## Mean nearest-neighbour distance and density of states near the Fermi level of crystals that contain silicon

The table below collects the mean nearest-neighbour distance and density of states near the Fermi level for 11 crystals that contain silicon, computed with rSCAN in VASP 6.6.1. Mean atomic mass is different: there is no calculation behind it, just the chemical formula.

| crystal | structure | mean nearest-neighbour distance (Å) | mean atomic mass (u) | DOS within 0.2 eV of the Fermi level (states/eV per atom) |
|---|---|---|---|---|
| WSi2 | I4/mmm | 2.588 | 80.0 | 0.068 |
| SiSn | Iba2 | 2.486 | 73.4 | 0.160 |
| Pd3Pt3Si2Ge | Amm2 | 2.446 | 114.8 | 0.199 |
| LiRh2Si2 | P4/mbm | 2.495 | 53.8 | 0.217 |
| Pt4SiGe3 | Pm | 2.463 | 128.3 | 0.233 |
| ZrSi | Cmmm | 2.725 | 59.7 | 0.396 |
| LuPd2Si2 | I4/mmm | 2.509 | 88.8 | 0.452 |
| ZrPtSi2 | Pmc2_1 | 2.554 | 85.6 | 0.469 |
| CuSiSb2 | P4/mmm | 2.947 | 83.8 | 0.476 |
| YNi2Si2 | I4/mmm | 2.438 | 52.5 | 0.582 |
| Pd3Ir3Si2Ge | P-6 | 2.444 | 113.9 | 0.611 |

As for mean nearest-neighbour distance and density of states near the Fermi level, I can't see a clear link between them in these numbers. If we look down the density of states near the Fermi level column, Pd3Ir3Si2Ge has the highest density of states near the Fermi level, 0.611 states/eV per atom, while WSi2 has the lowest density of states near the Fermi level, 0.068 states/eV per atom. In mean nearest-neighbour distance, Pd3Pt3Si2Ge and Pd3Ir3Si2Ge are almost level, 2.446 Å against 2.444 Å. In density of states near the Fermi level they are clearly apart, 0.199 states/eV per atom against 0.611 states/eV per atom.